Data for crystals that contain tin: calculated mean nearest-neighbour distance, density and formation energy

We calculated the mean nearest-neighbour distance, density and formation energy of 10 crystals that contain tin with PBEsol. The calculations were run in the unnamed plane-wave code, and the results are collected in the table below.

| crystal | mean nearest-neighbour distance (Å) | density (g/cm³) | formation energy (eV/atom) |
|---|---|---|---|
| Si3SnO8 (C2) | 1.650 | 2.94 | −2.466 |
| Mg3SnO (Pm-3m) | 2.354 | 4.19 | −1.092 |
| LaCeAl2Sn2 (P-6m2) | 2.855 | 6.29 | −0.526 |
| CdCu2SnSe4 (I-42m) | 2.448 | 5.83 | −0.339 |
| IrSn2 (fluorite) | 2.749 | 11.16 | −0.310 |
| Sn5PbTe6 (C2/m) | 3.136 | 6.89 | −0.303 |
| Hg2SnPbS4 (Cmmm) | 2.784 | 7.98 | −0.297 |
| MgCuSn (half-Heusler) | 2.665 | 5.88 | −0.201 |
| Si5SnC6 (Cm) | 1.896 | 4.10 | −0.026 |
| CuAg2Sn (I-4m2) | 2.854 | 9.82 | 0.038 |

Broadly, the density follows the mean nearest-neighbour distance: a larger mean nearest-neighbour distance mostly goes with a higher density. Compare LaCeAl2Sn2 with IrSn2: the mean nearest-neighbour distance of LaCeAl2Sn2 is larger (2.855 Å against 2.749 Å), while its density is lower (6.29 g/cm³ against 11.16 g/cm³). This runs against the tendency.

The density ranges from 2.94 g/cm³ for Si3SnO8 to 11.16 g/cm³ for IrSn2. LaCeAl2Sn2 and CuAg2Sn have nearly the same mean nearest-neighbour distance (2.855 Å and 2.854 Å), but clearly different densities: 6.29 g/cm³ and 9.82 g/cm³.